## Calculated bulk modulus and estimated Vickers hardness of crystals that contain arsenic

I calculated the bulk modulus and estimated Vickers hardness of 8 crystals that contain arsenic with PET-OMat-S in UPET and list the results in the table below.

| crystal | bulk modulus (GPa) | estimated Vickers hardness (GPa) |
|---|---|---|
| GaIn4Sb2As3 (Cm) | 44.73 | 3.58 |
| Al2GaInSbAs3 (Pm) | 53.62 | 4.65 |
| Ga3InAs4 (P3m1) | 55.81 | 4.87 |
| Ga4SbAsP2 (R3m) | 58.63 | 5.48 |
| Ga5SbAs2P2 (I-4m2) | 60.44 | 5.84 |
| Al2Ga4As5N (Pm) | 69.04 | 6.17 |
| Ga4In2As3N3 (Cm) | 82.49 | 6.24 |
| Al7As5P2 (R3m) | 71.16 | 6.25 |

A higher estimated Vickers hardness mostly goes along with a higher bulk modulus in this set. Compare Al7As5P2 and Ga4In2As3N3. The estimated Vickers hardness of Al7As5P2 is higher (6.25 GPa against 6.24 GPa), but its bulk modulus is lower (71.16 GPa against 82.49 GPa), contrary to the tendency. The mean bulk modulus is 54.35 GPa for the 4 crystals that contain antimony and 69.62 GPa for those that do not.

Some of these crystals exist only on paper, and calculations like mine do not show whether all of them can be made.